For 7 crystals that contain nitrogen, the volume per atom and minimum direct gap were calculated with optB88-vdW, using CP2K. The results are given in the following table.

| crystal | volume per atom (Å³) | minimum direct gap (eV) |
|---|---|---|
| B2AsN (Cmm2) | 14.232 | 0.80 |
| ZrGeN2 (R-3m) | 13.347 | 1.23 |
| AlBN2 (R3m) | 8.326 | 4.24 |
| Ge3N4 (Fd-3m) | 10.419 | 1.70 |
| BN (P6_3/mmc) | 9.056 | 3.65 |
| Y2AlN3 (Immm) | 12.937 | 1.25 |
| CdCN2 (R-3m) | 13.578 | 2.29 |

Among these crystals the volume per atom is largest for B2AsN (14.232 Å³) and smallest for AlBN2 (8.326 Å³). In general, the minimum direct gap is smaller where the volume per atom is larger. Against the tendency, CdCN2 shows a larger volume per atom than Y2AlN3 (13.578 Å³ against 12.937 Å³) together with a larger minimum direct gap (2.29 eV against 1.25 eV). The mean volume per atom is 10.538 Å³ among the 3 crystals that contain boron and 12.570 Å³ among the remainder.